The table below lists the density of states near the Fermi level and distance to the site's neighbours of 10 point defects in crystals that contain gallium, as calculated with PBE in Quantum ESPRESSO 7.5.

```
crystal     crystal structure                      defect  DOS within 0.4 eV of the Fermi level (states/eV per atom)  mean distance to neighbours (Å)
GaMo6As                  Pm-3  In-doped, cell of 32 atoms                                                       0.52                            2.834
GaPt6Bi                P4/mmm  Hg-doped, cell of 32 atoms                                                       0.52                            2.883
GaMo3                   Pm-3n  Pb-doped, cell of 32 atoms                                                       0.49                            2.860
Sr2GaIn2Pb               P3m1  Au-doped, cell of 24 atoms                                                       0.36                            2.895
GaIn4Te5                 R-3m                      20% Br                                                       0.35                            3.272
Ga4Sb3As                  R3m                      25% Si                                                       0.25                            2.640
CaGaN                  P4/nmm                      25% Zn                                                       0.16                            1.894
Ga2AsN                   P3m1                      25% Ge                                                       0.15                            2.455
GaInAsN                   R3m  Hg-doped, cell of 28 atoms                                                       0.13                            2.455
BaGa2H2                 P-3m1   O-doped, cell of 30 atoms                                                       0.10                            1.936
```

Splitting the table gave a mean density of states near the Fermi level of 0.15 states/eV per atom for the 3 crystals that contain nitrogen and of 0.37 states/eV per atom for the others. The distance to the site's neighbours and the density of states near the Fermi level generally rose together: a larger distance to the site's neighbours mostly went with a higher density of states near the Fermi level. This tendency did not hold for GaIn4Te5 with 20% Br and In-doped GaMo6As. Although GaIn4Te5 with 20% Br had the larger distance to the site's neighbours (3.272 Å against 2.834 Å), its density of states near the Fermi level of 0.35 states/eV per atom was lower than the 0.52 states/eV per atom of In-doped GaMo6As.